The table below lists the volume per atom and band gap of 12 crystals of space group P-4m2 that contain selenium, as calculated with PBE in VASP.

| crystal | volume per atom (Å³) | band gap (eV) |
|---|---|---|
| BaCd3Se4 | 33.9 | 0.97 |
| Cd3HgSe4 | 30.1 | 0.07 |
| Mg3TeSe2 | 29.1 | 0.24 |
| Nb2SnSe | 29.0 | 0.00 |
| Cd4Se | 28.3 | 0.00 |
| Mg3CdSe4 | 27.6 | 1.86 |
| Ge2Sb3Se | 25.1 | 0.00 |
| Zn2CdSe3 | 23.4 | 0.00 |
| Zn2SeS | 21.9 | 1.48 |
| ZnBeSe2 | 20.4 | 2.27 |
| Be3TeSe2 | 19.1 | 1.96 |
| Be2Se | 15.0 | 0.00 |

The 3 crystals that contain beryllium have a mean band gap of 1.41 eV, the others one of 0.51 eV. In this table, the band gap and the volume per atom show no clear relation to each other.

With PBE, calculated band gaps generally come out smaller than measured ones.